Computed refractive index and minimum optical phonon frequency in crystals that contain platinum

Using the unnamed code with PBE, I calculated the refractive index and minimum optical phonon frequency of 7 crystals that contain platinum, as listed below.

| crystal | long-wavelength refractive index | min. optical phonon at Γ (cm⁻¹) |
|---|---|---|
| Cs2PtCl6 (Fm-3m) | 1.71 | 42.3 |
| TiPtSn (half-Heusler) | 4.55 | 175.3 |
| ZrPtSn (half-Heusler) | 4.18 | 160.5 |
| Na2PtO2 (Immm) | 2.11 | 120.0 |
| Cs2PtF6 (P-3m1) | 1.55 | 40.4 |
| Rb2PtF6 (P-3m1) | 1.53 | 49.9 |
| HfPtSn (half-Heusler) | 4.07 | 146.4 |

The minimum optical phonon frequency ranged from 40.4 cm⁻¹ for Cs2PtF6 up to 175.3 cm⁻¹ for TiPtSn. There was a general tendency for a higher refractive index to go with a higher minimum optical phonon frequency.

One exception was Cs2PtCl6: its refractive index was higher than that of Rb2PtF6 (1.71 against 1.53), yet its minimum optical phonon frequency was lower (42.3 cm⁻¹ against 49.9 cm⁻¹). With only one element replaced by the next one down its group, the minimum optical phonon frequency went down each time (TiPtSn 175.3 cm⁻¹, ZrPtSn 160.5 cm⁻¹, HfPtSn 146.4 cm⁻¹). The 3 crystals that contain tin had a mean minimum optical phonon frequency of 160.7 cm⁻¹, against 63.1 cm⁻¹ for the rest.